I ran r2SCAN calculations in VASP 6.6.1 for 13 nitrogen interstitials, and the table gives the gap between filled and empty levels and maximum atomic spin moment that came out of them. The crystal structures used here had already been relaxed with PBEsol.

| crystal | crystal structure | defect | gap between filled and empty levels (eV) | max. spin moment of an atom (μB) |
|---|---|---|---|---|
| YAl4GaN6 | Cm | N interstitial, cell of 37 atoms | 0.38 | 0.42 |
| Sc2GaIn2N5 | R3m | N interstitial, cell of 31 atoms | 0.00 | 0.24 |
| Al5GaN6 | P31m | N interstitial, cell of 37 atoms | 0.85 | 0.45 |
| GaAlN2 | R-3m | N interstitial, cell of 33 atoms | 0.00 | 0.20 |
| Sc3In2N5 | C2/m | N interstitial, cell of 31 atoms | 0.36 | 0.27 |
| Hf2SN2 | Immm | N interstitial, cell of 26 atoms | 0.69 | 0.32 |
| AlN | zinc blende | N interstitial, cell of 55 atoms | 1.55 | 0.48 |
| GaN | wurtzite | N interstitial, cell of 37 atoms | 0.40 | 0.44 |
| Si2GeN4 | P2_1/m | N interstitial, cell of 29 atoms | 1.91 | 0.59 |
| HfSi5N8 | I-4 | N interstitial, cell of 29 atoms | 0.72 | 0.29 |
| Si3N4 | P6_3/m | N interstitial, cell of 29 atoms | 1.29 | 0.32 |
| Li2SnN2 | P-3m1 | N interstitial, cell of 31 atoms | 0.59 | 0.35 |
| ScAlIn2N4 | C2/m | N interstitial, cell of 33 atoms | 1.06 | 0.28 |

As a tendency, the maximum atomic spin moment and the gap between filled and empty levels rise together in this table. Compare the N interstitial in YAl4GaN6 with the N interstitial in ScAlIn2N4. Although the N interstitial in YAl4GaN6 has the larger maximum atomic spin moment, 0.42 μB against 0.28 μB, its gap between filled and empty levels of 0.38 eV is smaller than that of the N interstitial in ScAlIn2N4, 1.06 eV. If I take the 3 crystals that contain silicon, their gaps between filled and empty levels average 1.31 eV. For the rest of the table the average is 0.59 eV.